Formation energy, volume per atom and density calculated for crystals of space group P-3m1

This memo collects calculated formation energy, volume per atom and density for 8 crystals of space group P-3m1. The calculations were run with PBE in VASP. Unlike the other columns, the mean atomic mass comes from the formula alone, not from the calculations.

<table>
<tr><th>crystal</th><th>mean atomic mass (u)</th><th>formation energy (eV/atom)</th><th>volume per atom (Å³)</th><th>density (g/cm³)</th></tr>
<tr><td>ZrAlN2</td><td>36.55</td><td>-1.1457</td><td>10.623</td><td>5.71</td></tr>
<tr><td>Ag3Bi2PS6</td><td>80.41</td><td>-0.0850</td><td>20.922</td><td>6.38</td></tr>
<tr><td>Au3Bi2PS6</td><td>102.68</td><td>0.0771</td><td>20.430</td><td>8.35</td></tr>
<tr><td>Cu3Bi2PS6</td><td>69.33</td><td>-0.0553</td><td>18.452</td><td>6.24</td></tr>
<tr><td>Cd4Hg2Se3S3</td><td>98.66</td><td>-0.2926</td><td>22.577</td><td>7.26</td></tr>
<tr><td>ZnNiSb2</td><td>91.90</td><td>-0.1383</td><td>20.269</td><td>7.53</td></tr>
<tr><td>Mg3ZnO4</td><td>25.29</td><td>-2.3639</td><td>11.459</td><td>3.66</td></tr>
<tr><td>Al3RhIr2</td><td>94.72</td><td>-0.9905</td><td>13.664</td><td>11.51</td></tr>
</table>

In most cases, a larger volume per atom goes together with a higher mean atomic mass. Compare Ag3Bi2PS6 and Al3RhIr2: the volume per atom is larger for Ag3Bi2PS6 (20.922 Å³ as opposed to 13.664 Å³), yet the mean atomic mass of Ag3Bi2PS6 is lower, at 80.41 u against 94.72 u.

Not all of these crystals are known to be makeable. Some exist only on paper, and calculations of this kind do not settle the question.